This table contains static permittivity and Poisson's ratio of 10 crystals that contain magnesium, computed at the PBE+D3(BJ) level with Quantum ESPRESSO. The mean atomic mass was obtained from the formula, not from the calculations.

| crystal | structure | mean atomic mass (u) | static relative permittivity | Poisson's ratio |
|---|---|---|---|---|
| MgI2 | CdI2 type | 92.7 | 7.52 | 0.25 |
| MgBr2 | CdI2 type | 61.4 | 6.24 | 0.26 |
| MgCd2Cl6 | P-31m | 51.3 | 6.60 | 0.29 |
| MgCdCl4 | P2/m | 46.4 | 6.34 | 0.28 |
| Mg2CdCl6 | P-31m | 41.5 | 6.02 | 0.28 |
| MgZnCl4 | P2/m | 38.6 | 7.27 | 0.29 |
| MgCl2 | P-4m2 | 31.7 | 4.99 | 0.30 |
| MgCl2 | CdI2 type | 31.7 | 5.45 | 0.26 |
| MgCl2 | R-3m | 31.7 | 5.43 | 0.26 |
| MgB2F8 | P-3m1 | 18.0 | 3.59 | 0.20 |

In general, the static permittivity is higher where the mean atomic mass is higher. An exception is seen for MgBr2 and MgZnCl4: MgBr2 has the higher mean atomic mass of the two (61.4 u against 38.6 u), yet its static permittivity is lower (6.24 against 7.27).